### Calculated distance to the site's neighbours, density of states near the Fermi level and substitution energy of germanium-doped crystals that contain antimony

Calculations with r2SCAN in the unnamed plane-wave code give the distance to the site's neighbours, density of states near the Fermi level and substitution energy of 8 germanium-doped crystals that contain antimony, collected in the table.

```
crystal     crystal structure                      defect  mean distance to neighbours (Å)  DOS within 0.4 eV of the Fermi level (states/eV per atom)  substitution energy (eV)
Al4SbP3                   R3m  Ge-doped, cell of 32 atoms                           2.4539                                                      0.086                       2.1
La5Sb3               P6_3/mcm  Ge-doped, cell of 32 atoms                           3.4783                                                      0.950                       1.1
AlGaInBSb4                 Cm  Ge-doped, cell of 32 atoms                           2.7262                                                      0.117                       0.9
AuSnSb                  P2_13  Ge-doped, cell of 24 atoms                           2.6719                                                      0.381                       0.5
Ti2SbP               P6_3/mmc  Ge-doped, cell of 32 atoms                           2.7146                                                      0.493                       0.5
Cu2Sb                  P4/nmm  Ge-doped, cell of 24 atoms                           2.6522                                                      0.287                       0.3
ScPd6Sb                P4/mmm  Ge-doped, cell of 32 atoms                           2.7892                                                      0.398                       0.3
Nb3Sb                   Pm-3n  Ge-doped, cell of 32 atoms                           2.8979                                                      0.761                       0.2
```

With 3.4783 Å, Ge-doped La5Sb3 shows the largest distance to the site's neighbours. Ge-doped Al4SbP3 shows the smallest, with 2.4539 Å. Crystals with a higher density of states near the Fermi level tend to have a larger distance to the site's neighbours as well. Ge-doped AuSnSb departs from this trend: its density of states near the Fermi level of 0.381 states/eV per atom exceeds the 0.117 states/eV per atom of Ge-doped AlGaInBSb4, yet its distance to the site's neighbours of 2.6719 Å is smaller than the 2.7262 Å of Ge-doped AlGaInBSb4. The defects considered carry no charge. Their energies are given for atoms exchanged with the pure elements.